**Table of mean nearest-neighbour distance and surface energy for films with (11-20) faces**

Listed below are the mean nearest-neighbour distance and surface energy of 16 films with (11-20) faces. All values were obtained from PET-OMat-S calculations in UPET 0.3.1.

<table>
<tr><th>crystal</th><th>crystal structure</th><th>film</th><th>mean nearest-neighbour distance (Å)</th><th>surface energy (J/m²)</th></tr>
<tr><td>Nb4C3(11-20)</td><td>R-3m</td><td>7.8 Å</td><td>2.1262</td><td>2.8</td></tr>
<tr><td>NbVC2(11-20)</td><td>P-6m2</td><td>4.4 Å</td><td>2.0110</td><td>2.5</td></tr>
<tr><td>CoRh(11-20)</td><td>WC type</td><td>3.9 Å</td><td>2.4344</td><td>2.3</td></tr>
<tr><td>TaP(11-20)</td><td>WC type</td><td>6.6 Å</td><td>2.4874</td><td>2.3</td></tr>
<tr><td>ZrNbN2(11-20)</td><td>P-6m2</td><td>9.1 Å</td><td>2.1639</td><td>2.1</td></tr>
<tr><td>YAlO3(11-20)</td><td>R-3c</td><td>5.3 Å</td><td>1.9280</td><td>1.1</td></tr>
<tr><td>CaHfPN(11-20)</td><td>R3m</td><td>7.0 Å</td><td>2.2452</td><td>0.9</td></tr>
<tr><td>Ag3Au(11-20)</td><td>R-3m</td><td>5.9 Å</td><td>2.8156</td><td>0.8</td></tr>
<tr><td>La2MgTiO6(11-20)</td><td>R-3</td><td>5.6 Å</td><td>2.0034</td><td>0.8</td></tr>
<tr><td>Al2AsP(11-20)</td><td>P3m1</td><td>9.9 Å</td><td>2.3786</td><td>0.7</td></tr>
<tr><td>GaBP2(11-20)</td><td>P3m1</td><td>5.2 Å</td><td>2.0357</td><td>0.6</td></tr>
<tr><td>Si2Pb(11-20)</td><td>P3m1</td><td>6.3 Å</td><td>2.5304</td><td>0.5</td></tr>
<tr><td>GaInP2(11-20)</td><td>R3m</td><td>4.0 Å</td><td>2.3735</td><td>0.5</td></tr>
<tr><td>In3AsPN(11-20)</td><td>P3m1</td><td>8.0 Å</td><td>2.3677</td><td>0.4</td></tr>
<tr><td>CdHgS2(11-20)</td><td>R3m</td><td>4.1 Å</td><td>2.4839</td><td>0.2</td></tr>
<tr><td>InBP2(11-20)</td><td>R3m</td><td>3.6 Å</td><td>2.0446</td><td>0.1</td></tr>
</table>

With 2.8156 Å, the mean nearest-neighbour distance of Ag3Au(11-20) is the largest in the set. With 1.9280 Å, that of YAlO3(11-20) is the smallest. Sorting the crystals by surface energy does not produce any clear ordering in mean nearest-neighbour distance.